Density and mean nearest-neighbour distance for a set of crystals of three elements

Listed below are 18 crystals of three elements together with their density and mean nearest-neighbour distance, as calculated in MACE at the MACE-MPA-0 level. Unlike the other columns, the mean atomic mass is fixed by the formula and was not computed.

| crystal | density (g/cm³) | mean atomic mass (u) | mean nearest-neighbour distance (Å) |
|---|---|---|---|
| HfRu2Ge (P4/mmm) | 12.3 | 113.3 | 2.687 |
| ScHO2 (Pnma) | 3.2 | 19.5 | 1.454 |
| Zr2InS3 (P-3m1) | 5.1 | 65.6 | 2.706 |
| ZnNi3N (Pm-3m) | 7.9 | 51.1 | 2.040 |
| Mg14HfSn (Amm2) | 2.9 | 39.8 | 3.081 |
| Al3BAs4 (P3m1) | 3.8 | 48.9 | 2.337 |
| Si4Ge3Sn (P3m1) | 4.0 | 56.1 | 2.433 |
| YBiSe2 (P4/mmm) | 7.0 | 114.0 | 2.990 |
| HfSi2N4 (R3m) | 6.6 | 41.5 | 1.861 |
| CaGeO3 (Pnma) | 5.0 | 32.1 | 2.009 |
| MgCu2O3 (Cmc2_1) | 4.6 | 33.2 | 1.961 |
| NaCoO2 (P-3m1) | 4.8 | 28.5 | 2.072 |
| Hf4NbC5 (I4/mmm) | 11.7 | 86.7 | 2.290 |
| In3Ni3Sb2 (Pmm2) | 7.5 | 95.5 | 2.600 |
| Ga3Sb4As7 (R3m) | 4.8 | 87.2 | 2.601 |
| ScBP2 (P-3m1) | 3.2 | 29.4 | 2.250 |
| Co3Ag3Sb2 (P4mm) | 9.3 | 93.0 | 2.663 |
| SrAl2Ga2 (Imm2) | 4.3 | 56.2 | 2.768 |

Of the crystals listed, HfRu2Ge has the highest density (12.3 g/cm³) and Mg14HfSn the lowest (2.9 g/cm³). There is a tendency, rather than a strict rule, for a higher mean atomic mass to accompany a higher density.

Compare Si4Ge3Sn with CaGeO3. The mean atomic mass is 56.1 u for Si4Ge3Sn and 32.1 u for CaGeO3, so Si4Ge3Sn has the higher mean atomic mass, but its density is lower: 4.0 g/cm³ against 5.0 g/cm³. The larger volume per atom of Si4Ge3Sn accounts for its lower density compared with CaGeO3, despite its heavier atoms. Density equals mean atomic mass over volume per atom, and the volumes are 23.33 Å³ and 10.77 Å³ respectively. Another counter-example is given by Ga3Sb4As7 and ZnNi3N. Although Ga3Sb4As7 has a higher mean atomic mass (87.2 u, against 51.1 u for ZnNi3N), its density of 4.8 g/cm³ is lower than the 7.9 g/cm³ found for ZnNi3N. Density is mean atomic mass divided by volume per atom. For Ga3Sb4As7 the volume per atom is 29.91 Å³, larger than the 10.69 Å³ of ZnNi3N, and this is why Ga3Sb4As7 ends up less dense even with the heavier atoms. Although Hf4NbC5 and Ga3Sb4As7 are almost matched in mean atomic mass (86.7 u versus 87.2 u), they are well apart in density (11.7 g/cm³ versus 4.8 g/cm³).